Crystals that contain lithium and their calculated density, mean nearest-neighbour distance and density of states near the Fermi level

The density, mean nearest-neighbour distance and density of states near the Fermi level of the 7 crystals that contain lithium in the following table are calculated values, obtained with rVV10 as implemented in the unnamed code. The mean atomic mass needs no calculation of the crystal and is obtained from the formula alone.

```
crystal              density (g/cm³)  mean nearest-neighbour distance (Å)  DOS within 0.2 eV of the Fermi level (states/eV per atom)  mean atomic mass (u)
Li2Mg (cubic Laves)              1.1                               2.9008                                                        0.5                  12.7
Ca2LiOsO6 (Fm-3m)                5.4                               2.0646                                                        0.4                  37.3
CsLiCoF4 (P4/mmm)                4.0                               2.1812                                                        0.6                  39.3
CsLiCuF4 (P4/mmm)                4.1                               2.1648                                                        0.1                  39.9
LiHgB2C2 (P-3m1)                 6.5                               1.9236                                                        0.2                  42.2
LiAgTcCl6 (R3)                   3.5                               2.4171                                                        1.2                  47.2
LiAu (CsCl type)                10.8                               2.7279                                                        0.2                 102.0
```

The density of states near the Fermi level and the density tend to move in opposite directions: where the density of states near the Fermi level is higher, the density is mostly lower. This is not without exceptions. LiHgB2C2, whose density of states near the Fermi level of 0.2 states/eV per atom is higher than that of CsLiCuF4 (0.1 states/eV per atom), has a density of 6.5 g/cm³, which is higher than the 4.1 g/cm³ of CsLiCuF4.